The table below lists the substitution energy and maximum gap near the Fermi level of 13 selenium-doped crystals that contain phosphorus. All values were calculated with PBEsol in VASP.

```json
[
  {"crystal": "GaIn3P4", "crystal structure": "Amm2", "defect": "Se-doped, +2.25% biaxial strain in the (001) plane, cell of 32 atoms", "substitution energy (eV)": 0.053, "max. gap near the Fermi level (eV)": 0.3},
  {"crystal": "Sr3P4", "crystal structure": "Fdd2", "defect": "Se-doped, cell of 28 atoms", "substitution energy (eV)": 0.171, "max. gap near the Fermi level (eV)": 0.3},
  {"crystal": "CdSiP2", "crystal structure": "I-42d", "defect": "Se-doped, cell of 32 atoms", "substitution energy (eV)": 2.752, "max. gap near the Fermi level (eV)": 0.5},
  {"crystal": "CaZn2P2", "crystal structure": "P-3m1", "defect": "Se-doped, cell of 30 atoms", "substitution energy (eV)": 0.144, "max. gap near the Fermi level (eV)": 0.7},
  {"crystal": "InP", "crystal structure": "zinc blende", "defect": "Se-doped, cell of 32 atoms", "substitution energy (eV)": 3.034, "max. gap near the Fermi level (eV)": 0.8},
  {"crystal": "Al2Ga4As3P3", "crystal structure": "Pm", "defect": "Se-doped, cell of 24 atoms", "substitution energy (eV)": 0.517, "max. gap near the Fermi level (eV)": 0.9},
  {"crystal": "AlInAsP", "crystal structure": "Pmm2", "defect": "Se-doped, cell of 32 atoms", "substitution energy (eV)": 0.511, "max. gap near the Fermi level (eV)": 0.9},
  {"crystal": "Al6SbAsP4", "crystal structure": "Cm", "defect": "Se-doped, cell of 36 atoms", "substitution energy (eV)": 0.569, "max. gap near the Fermi level (eV)": 0.9},
  {"crystal": "Ba2PCl", "crystal structure": "R-3m", "defect": "Se-doped, cell of 28 atoms", "substitution energy (eV)": 1.497, "max. gap near the Fermi level (eV)": 1.0},
  {"crystal": "AlGa4InAs2P4", "crystal structure": "Cm", "defect": "Se-doped, cell of 36 atoms", "substitution energy (eV)": 0.555, "max. gap near the Fermi level (eV)": 1.1},
  {"crystal": "Ge4P2BrCl", "crystal structure": "–", "defect": "Se-doped, sheet, cell of 32 atoms", "substitution energy (eV)": 1.314, "max. gap near the Fermi level (eV)": 1.1},
  {"crystal": "LiMgP", "crystal structure": "half-Heusler", "defect": "Se-doped, cell of 48 atoms", "substitution energy (eV)": -0.050, "max. gap near the Fermi level (eV)": 1.3},
  {"crystal": "Al4GaP5", "crystal structure": "I-4", "defect": "Se-doped, cell of 30 atoms", "substitution energy (eV)": 0.497, "max. gap near the Fermi level (eV)": 1.5}
]
```

Sorting the crystals by substitution energy does not bring any order into the maximum gap near the Fermi level. In this table, the two properties are not clearly related. The defects here are neutral, and their energies are given for atoms exchanged with the pure elements.